This memo collects calculated Young's modulus, bulk modulus and volume per atom for 8 crystals with the cubic perovskite structure that contain fluorine. The calculations were run with r2SCAN in VASP.

```
crystal,Young's modulus (GPa),bulk modulus (GPa),volume per atom (Å³)
KCdF3,64.29,66.46,17.0
RbCaF3,75.84,55.66,17.7
KCaF3,72.08,55.41,17.3
RbMnF3,89.81,73.75,15.2
CsMgF3,109.67,74.39,14.7
CsCaF3,79.11,55.75,18.5
KFeF3,98.16,84.45,13.7
MgAgF3,118.00,95.62,11.9
```

- The Young's modulus and the bulk modulus mostly move in the same direction. A crystal with a higher Young's modulus usually also has a higher bulk modulus.
- Comparing RbCaF3 with KCdF3 shows an exception. The Young's modulus of RbCaF3 is higher (75.84 GPa against 64.29 GPa), while its bulk modulus is lower (55.66 GPa against 66.46 GPa).
- Of the crystals in the table, MgAgF3 has the highest Young's modulus, at 118.00 GPa, and KCdF3 has the lowest, at 64.29 GPa.